## Boron interstitials: defect formation energy and maximum shift of a host atom

Here are 13 boron interstitials with their defect formation energy and maximum shift of a host atom. The values come from MACE-MPA-0 calculations run in MACE 0.3.16.

```
crystal    crystal structure                            defect  defect formation energy (eV)  max. shift of a host atom (Å)
ZrHf3CN3                Pmm2  B interstitial, cell of 33 atoms                           3.8                          1.451
ZrTiN2                  R-3m  B interstitial, cell of 33 atoms                           3.5                          1.292
ZrTa2C3                 Immm  B interstitial, cell of 31 atoms                           3.2                          0.441
HfNbCN                   R3m  B interstitial, cell of 29 atoms                           2.7                          0.473
Ti3CN2                 P-3m1  B interstitial, cell of 25 atoms                           2.7                          0.437
InAg9SnSb               P4mm  B interstitial, cell of 25 atoms                           2.4                          0.244
HfAl2               P6_3/mmc  B interstitial, cell of 37 atoms                           2.0                          0.367
TaNb3C4                P-6m2  B interstitial, cell of 33 atoms                           1.8                          0.478
Li11Mg                 P-6m2  B interstitial, cell of 49 atoms                           1.6                          0.143
TaW2MoSi8               P2/m  B interstitial, cell of 25 atoms                           1.5                          0.248
Re2N                P6_3/mmc  B interstitial, cell of 25 atoms                           1.5                          0.117
Rh                       fcc  B interstitial, cell of 28 atoms                          -0.2                          0.113
Nb2C                    Pnma  B interstitial, cell of 25 atoms                          -0.5                          0.072
```

- The highest defect formation energy here belongs to the B interstitial in ZrHf3CN3, at 3.8 eV. The lowest defect formation energy belongs to the B interstitial in Nb2C, at -0.5 eV.
- As a rule, a higher defect formation energy goes along with a larger maximum shift of a host atom in this table, though it doesn't hold for every pair.
- One exception is the B interstitial in Ti3CN2 compared with the B interstitial in TaNb3C4: the defect formation energy of the B interstitial in Ti3CN2 is higher (2.7 eV against 1.8 eV), but its maximum shift of a host atom is smaller, at 0.437 Å against 0.478 Å.
- Taking the 3 crystals that contain zirconium as one group, their mean defect formation energy is 3.5 eV, while the other crystals average 1.6 eV.

All defects here are neutral. Their energies assume atoms are exchanged with the pure elements.